**Band gap and formation energy of crystals that contain bromine**

Below are band gap and formation energy for 9 crystals that contain bromine. The values were computed with r2SCAN, using VASP. Unlike the other values, the mean atomic mass is not computed. It is derived from the formula.

<table>
<tr><th>crystal</th><th>structure</th><th>band gap (eV)</th><th>formation energy (eV/atom)</th><th>mean atomic mass (u)</th></tr>
<tr><td>Cu3AgBr4</td><td>Pm-3m</td><td>0.548</td><td>−0.3099</td><td>77.3</td></tr>
<tr><td>AgBr</td><td>CsCl type</td><td>0.709</td><td>−0.3619</td><td>93.9</td></tr>
<tr><td>ZnH8Br2N4</td><td>C2/m</td><td>5.023</td><td>−0.4182</td><td>19.3</td></tr>
<tr><td>NaCuBr2</td><td>R-3m</td><td>1.813</td><td>−1.0646</td><td>61.6</td></tr>
<tr><td>CsHgBr3</td><td>cubic perovskite</td><td>0.000</td><td>−1.2706</td><td>114.6</td></tr>
<tr><td>RbInBr4</td><td>P2_1/c</td><td>2.360</td><td>−1.4414</td><td>86.7</td></tr>
<tr><td>KPbBr3</td><td>cubic perovskite</td><td>2.037</td><td>−1.4624</td><td>97.2</td></tr>
<tr><td>K5Br2Cl3</td><td>C2/m</td><td>5.274</td><td>−2.1613</td><td>46.2</td></tr>
<tr><td>Cs3Mg3BrCl8</td><td>Cm</td><td>5.469</td><td>−2.2323</td><td>55.7</td></tr>
</table>

Band gap and formation energy tend to move in opposite directions: where band gap is larger, formation energy is mostly lower. One exception: AgBr, with band gap 0.709 eV, has a formation energy of −0.3619 eV/atom, while CsHgBr3, with band gap 0.000 eV, has −1.2706 eV/atom. So AgBr has the larger band gap but its formation energy is higher. The highest formation energy belongs to Cu3AgBr4, at −0.3099 eV/atom. The lowest belongs to Cs3Mg3BrCl8, at −2.2323 eV/atom.